Below are band gaps for 10 crystals that contain germanium, as obtained from calculations with mBJ in VASP. The crystal structures were relaxed with r2SCAN beforehand. The column for mean atomic mass is computed from the formula alone.

```json
[
  {"crystal": "MgZnGeS4 (Imma)", "band gap (eV)": 0.90, "mean atomic mass (u)": 41.5},
  {"crystal": "HfSi2GeO8 (Pmmm)", "band gap (eV)": 3.47, "mean atomic mass (u)": 36.3},
  {"crystal": "SiGe7Sn2C10 (C2)", "band gap (eV)": 2.17, "mean atomic mass (u)": 44.7},
  {"crystal": "SiGeO4 (P321)", "band gap (eV)": 6.75, "mean atomic mass (u)": 27.5},
  {"crystal": "SiGe4SnN8 (Pm)", "band gap (eV)": 3.23, "mean atomic mass (u)": 39.2},
  {"crystal": "Zn2SiGeP4 (Pc)", "band gap (eV)": 1.79, "mean atomic mass (u)": 44.4},
  {"crystal": "ZnAg2GeTe2Se2 (P1)", "band gap (eV)": 0.98, "mean atomic mass (u)": 95.9},
  {"crystal": "Cd2SiGeO6 (P2_1/c)", "band gap (eV)": 3.60, "mean atomic mass (u)": 42.2},
  {"crystal": "GeSb2Te2Se2 (I-4m2)", "band gap (eV)": 0.00, "mean atomic mass (u)": 104.2},
  {"crystal": "ZrGe2O6 (Immm)", "band gap (eV)": 2.29, "mean atomic mass (u)": 36.9}
]
```

The largest band gap in the table belongs to SiGeO4 (6.75 eV), the smallest to GeSb2Te2Se2 (0.00 eV). The data show a tendency for band gap to decrease as mean atomic mass increases: entries with a higher mean atomic mass mostly have a smaller band gap. The tendency does not hold for SiGe7Sn2C10 compared with MgZnGeS4. With mean atomic mass values of 44.7 u and 41.5 u, their band gaps are 2.17 eV and 0.90 eV, so the band gap of SiGe7Sn2C10 is larger. The mean band gap is 4.03 eV among the 4 crystals that contain oxygen and 1.51 eV among the rest.